Films with (11-20) faces that contain phosphorus: calculated electron affinity and ionisation energy

For 7 films with (11-20) faces that contain phosphorus, the electron affinity and ionisation energy were calculated with r2SCAN in the unnamed code and are given in the table. The structures were not relaxed with the method used here but with PBEsol.

| crystal | crystal structure | film | electron affinity (eV) | ionisation energy (eV) |
|---|---|---|---|---|
| ScP(11-20) | P6_3/mmc | 5.5 Å | 4.162 | 4.22 |
| AlInSbP(11-20) | R3m | 8.4 Å | 4.006 | 5.14 |
| In2AsP(11-20) | R3m | 4.2 Å | 3.521 | 5.44 |
| In4As2PN(11-20) | R3m | 8.1 Å | 4.411 | 5.33 |
| Al4SbP3(11-20) | R3m | 4.0 Å | 3.688 | 5.93 |
| CaCdGeP2(11-20) | P6_3mc | 7.9 Å | 4.658 | 4.75 |
| Al2GaInP4(11-20) | R3m | 5.9 Å | 4.953 | 5.74 |

The values of ionisation energy span from 5.93 eV for Al4SbP3(11-20) down to 4.22 eV for ScP(11-20). No clear trend links the electron affinity to the ionisation energy here.